Results for crystals of space group R3: transverse speed of sound, birefringence, band gap and lattice parameter c

The transverse speed of sound, birefringence, band gap and lattice parameter c of 7 crystals of space group R3 were computed with LDA. VASP 6.6.1 was used for all runs, and the table shows the results.

```
crystal     transverse speed of sound (km/s)  birefringence, extraordinary less ordinary index  band gap (eV)    c (Å)
Al3InO6                                4.864                                           -0.0281          3.837  13.2089
MgZnSn2O6                              3.312                                           -0.0784          2.068  13.9252
LaScAlBiO6                             3.413                                           -0.0370          2.934  13.5015
MgZnSi2O6                              4.878                                            0.0000          4.837  13.5406
AlGa2InO6                              3.908                                           -0.0295          2.882  13.4552
MgZnGe2O6                              3.926                                           -0.0634          3.183  13.6643
Mg2SiGeO6                              5.158                                           -0.0748          4.937  13.4878
```

- The transverse speed of sound ranges from 3.312 km/s for MgZnSn2O6 to 5.158 km/s for Mg2SiGeO6.
- The band gap and the transverse speed of sound tend to rise together. A larger band gap usually comes with a higher transverse speed of sound.
- An exception to the trend: LaScAlBiO6 has a larger band gap than AlGa2InO6 (2.934 eV against 2.882 eV), but a lower transverse speed of sound (3.413 km/s against 3.908 km/s).
- The series MgZnSi2O6 4.878 km/s, MgZnGe2O6 3.926 km/s, MgZnSn2O6 3.312 km/s replaces one element by the next one down its group. The transverse speed of sound decreases at every step.